Fermi velocity and density of states near the Fermi level for crystals that contain molybdenum

We calculated the Fermi velocity and density of states near the Fermi level of 10 crystals that contain molybdenum. The method was revPBE, and the program was FLEUR MaX-R8.1. The results are in the table. Before these calculations, the structures were relaxed with PBE. The mean atomic mass came from the formula alone, not from the calculations.

```
crystal,structure,mean Fermi velocity (×10⁵ m/s),mean atomic mass (u),DOS within 0.2 eV of the Fermi level (states/eV per atom)
TiMoN2,P-6m2,2.499,43.0,0.598
HfMoN2,P-6m2,2.716,75.6,0.638
CoMo2,fluorite,3.284,83.6,1.341
CrMoCN,R3m,3.449,43.5,0.390
IrMo3,Pmm2,3.560,120.0,1.060
AlMo3,Immm,3.700,78.7,0.767
RuMo2,fluorite,4.132,97.7,1.145
ZrMoN2,P4/mmm,4.977,53.8,0.667
HfMoCN,R3m,5.077,75.1,0.396
MoC,WC type,5.526,54.0,0.216
```

We saw a tendency in the table. Where the density of states near the Fermi level was higher, the mean atomic mass was mostly higher too. TiMoN2 went against this. Its density of states near the Fermi level was higher than that of MoC (0.598 states/eV per atom against 0.216 states/eV per atom). Yet its mean atomic mass was lower: 43.0 u against 54.0 u. Another case went against the trend. We compared CoMo2 with IrMo3. The density of states near the Fermi level was higher for CoMo2 (1.341 states/eV per atom against 1.060 states/eV per atom). The mean atomic mass of CoMo2 was lower than that of IrMo3, though (83.6 u against 120.0 u). CoMo2 had the highest density of states near the Fermi level in the table, 1.341 states/eV per atom. MoC had the lowest, 0.216 states/eV per atom. The 3 crystals that contain carbon had a mean density of states near the Fermi level of 0.334 states/eV per atom. The others averaged 0.888 states/eV per atom. A similar density of states near the Fermi level did not mean a similar mean atomic mass. CrMoCN and HfMoCN had density of states near the Fermi level values of 0.390 states/eV per atom and 0.396 states/eV per atom, but mean atomic mass values of 43.5 u and 75.1 u.